### Table: density and formation energy for crystals of three elements

This page gives calculated density and formation energy for 20 crystals of three elements. The calculations were done in the unnamed code at the LDA level.

| crystal | density (g/cm³) | formation energy (eV/atom) |
|---|---|---|
| Zn3SnO4 (C2/m) | 6.91 | -1.35 |
| NiPdGe2 (Pmc2_1) | 9.15 | -0.44 |
| SrSeS (Cc) | 4.34 | -1.47 |
| Si2N2O (Cmc2_1) | 2.83 | -1.97 |
| WMoSi4 (Cmmm) | 8.28 | -0.52 |
| Zr3Nb3C4 (P3m1) | 7.19 | -0.57 |
| ZnFeTe2 (R3m) | 6.16 | 0.07 |
| Mn2FeNi (P4/mmm) | 9.44 | -0.02 |
| PdPt3Te8 (R-3) | 10.16 | -0.31 |
| Pd2AsP3 (P1) | 6.29 | -0.44 |
| ReMoO6 (P42_12) | 6.05 | -2.10 |
| Mg3Al3Cd (Cm) | 3.38 | 0.01 |
| InMo3S3 (P6_3/m) | 6.41 | -0.63 |
| Al3InN4 (Pmmm) | 5.66 | -1.03 |
| SiGe9Sn2 (Cm) | 5.36 | 0.03 |
| CsPbBr3 (cubic perovskite) | 4.98 | -1.50 |
| Zr2MoN3 (Immm) | 8.12 | -1.60 |
| ReSnS4 (P-6m2) | 6.33 | -0.29 |
| GeSn3C2 (I-4m2) | 6.59 | 0.60 |
| WMo3N4 (P-3m1) | 11.29 | -0.78 |

The formation energy and the density show no obvious trend against each other in this set. Of all crystals in the table, WMo3N4 has the highest density (11.29 g/cm³) and Si2N2O the lowest density (2.83 g/cm³).